We ran optB88-vdW in SIESTA on 7 crystals of space group C2/m. What came out is the effective hole mass and minimum direct gap you see in the table. The mean atomic mass is just the formula, worked out. No calculation needed.

```
crystal    mean atomic mass (u)  hole mass (mₑ)  minimum direct gap (eV)
PtSnS4                    73.67            0.57                      1.2
Ca2ZnCl6                  39.80            1.08                      4.4
InCu7O4                   51.97            1.34                      0.8
K2BrCl                    48.39            1.61                      4.6
Sr2HfPbO6                 65.69            2.40                      1.6
HfTi3O8                   37.51            2.43                      1.9
TiO2                      26.62            3.68                      2.9
```

The mean atomic mass and the effective hole mass mostly pull in opposite directions. The crystals with the higher mean atomic mass tend to have the smaller effective hole mass. The trend isn't perfect. Compare Sr2HfPbO6 with Ca2ZnCl6. Mean atomic mass: 65.69 u and 39.80 u. Effective hole mass: 2.40 mₑ and 1.08 mₑ. So Sr2HfPbO6 has the higher mean atomic mass, but its effective hole mass is larger.